The table below lists the shear modulus and bulk modulus of 13 crystals that contain silicon, calculated with PET-OMAD-S+D3(BJ) in UPET.

```
crystal             shear modulus (GPa)  bulk modulus (GPa)
HfSi2GeO8 (Pm)                      153               260.9
W2MoSi6 (C222)                      149               227.5
Si5SnC6 (Cm)                        146               203.5
Si5PbC6 (P3m1)                      137               195.7
Si2GePbO8 (Pm)                      126               220.0
HfSi7C8 (Pm)                        125               205.0
SiGe5N8 (I-4)                       102               204.0
SiSnC2 (P6_3mc)                     101               169.2
ZnSiN2 (P3m1)                        95               191.2
AlAgSi2N4 (I-4)                      94               220.6
Ti2Pt2SiGe (P-4m2)                   67               181.9
SiGeSnN4 (Pm)                        66               156.5
Si3GeSe4S4 (P1)                      18                26.8
```

On the whole, crystals with a higher shear modulus also tend to have a higher bulk modulus, although the trend is not without exceptions. Si5PbC6 is one case that doesn't fit. Its shear modulus of 137 GPa is higher than the 94 GPa of AlAgSi2N4. Its bulk modulus of 195.7 GPa is lower than the 220.6 GPa of AlAgSi2N4. The shear modulus ranges from 18 GPa for Si3GeSe4S4 up to 153 GPa for HfSi2GeO8.